Crystals of space group P4mm compared by formation energy, density and maximum zone-centre phonon frequency without LO shift

Here we give calculated formation energy, density and maximum zone-centre phonon frequency without LO shift for 10 crystals of space group P4mm. All values come from SevenNet-0 runs in SevenNet.

| crystal | formation energy (eV/atom) | density (g/cm³) | max. phonon at Γ, no LO shift (cm⁻¹) |
|---|---|---|---|
| Al5Ni3CuRh | -0.6742 | 6.3 | 335 |
| ZrAlCuAg | -0.2063 | 7.2 | 301 |
| EuZrS2F2 | -2.5417 | 5.9 | 348 |
| CaZrO3 | -3.1596 | 4.0 | 590 |
| Ti2Al3IrRu4 | -0.8434 | 9.1 | 338 |
| LaAg2SbSe2O2 | -1.2923 | 7.0 | 400 |
| Co2CuPd | 0.0404 | 9.7 | 241 |
| ZnCrFeHg | 0.2862 | 10.5 | 193 |
| LiYZn4Ge4 | -0.2341 | 5.7 | 252 |
| ZrHfSn2O6 | -2.4824 | 6.8 | 719 |

Crystals with a higher density tend to have a higher formation energy as well. LaAg2SbSe2O2 runs against this trend: its density is higher than that of LiYZn4Ge4 (7.0 g/cm³ against 5.7 g/cm³), yet its formation energy, at -1.2923 eV/atom, is lower than the -0.2341 eV/atom of LiYZn4Ge4. Mean density: 6.0 g/cm³ for the 4 crystals that contain zirconium, 8.1 g/cm³ for the others.